**Films that contain gold: density of states near the Fermi level and work function**

Calculations with PBEsol in GPAW 26.7.0 gave the density of states near the Fermi level and work function of 11 films that contain gold, which are collected in the table.

\begin{tabular}{lrrrr}
\hline
crystal & crystal structure & film & DOS within 0.2 eV of the Fermi level (states/eV per atom) & work function (eV) \\
\hline
Sr4AuHgC2(001) & – & 10 Å, Hg at the surface & 1.1 & 2.89 \\
NiAu2Sn3(110) & – & 15 Å, Ni at the surface & 0.5 & 4.27 \\
TlAuP2(11-20) & R3m & 4.0 Å & 0.5 & 5.06 \\
Au5Pd3Pt2(001) & – & 12 Å, Pt at the surface & 0.9 & 5.66 \\
Hf4ZnAu(110) & – & 9 Å, Zn at the surface & 1.3 & 4.07 \\
ZrHfAu4(100) & C2/m & 8.7 Å & 0.7 & 5.27 \\
LiAuAsCl(010) & Pmmn & 9.5 Å & 0.2 & 4.67 \\
TiAuPt2(110) & – & 8 Å, Ti at the surface & 0.9 & 4.93 \\
Nb3Au2(001) & I4/mmm & 22.7 Å & 0.8 & 4.87 \\
Zn2AgAu(110) & Heusler & 8.8 Å & 0.3 & 4.84 \\
Mn2AlAu(110) & Pmmm & 6.7 Å & 0.8 & 4.68 \\
\hline
\end{tabular}

The work function ranges from 2.89 eV for Sr4AuHgC2(001) to 5.66 eV for Au5Pd3Pt2(001). No clear connection between the work function and the density of states near the Fermi level is apparent in these data. With a work function of 4.87 eV, Nb3Au2(001) is close to Zn2AgAu(110) (4.84 eV). The density of states near the Fermi level of the two is nonetheless quite different, 0.8 states/eV per atom for Nb3Au2(001) and 0.3 states/eV per atom for Zn2AgAu(110).